### Crystals of space group Pmmm: volumes per atom

For 9 crystals of space group Pmmm I calculated the volumes per atom with LDA, using VASP 6.6.1, and collected the results below. No calculation is behind the mean atomic mass. It is read off the formula.

| crystal | mean atomic mass (u) | volume per atom (Å³) |
|---|---|---|
| TiTa3C4 | 79.8 | 10.576 |
| Hf2TiVO8 | 48.6 | 10.949 |
| SiGeSn6O16 | 44.5 | 11.034 |
| Hf2TiNbO8 | 52.1 | 11.484 |
| Hf2TiTaO8 | 59.5 | 11.510 |
| Fe2NiPt | 91.4 | 11.801 |
| CoNiW2 | 121.3 | 12.603 |
| TaNbSi2 | 82.5 | 15.198 |
| Ta3NbW4 | 171.4 | 16.250 |

On the whole, volume per atom goes up with mean atomic mass: where the mean atomic mass is higher, the volume per atom tends to be larger too. TiTa3C4 and SiGeSn6O16 go against this. TiTa3C4 has the higher mean atomic mass of the two (79.8 u against 44.5 u), yet its volume per atom is smaller: 10.576 Å³ against 11.034 Å³. 3 of the crystals contain niobium. Their volume per atom averages 14.311 Å³, while the others come to 11.412 Å³.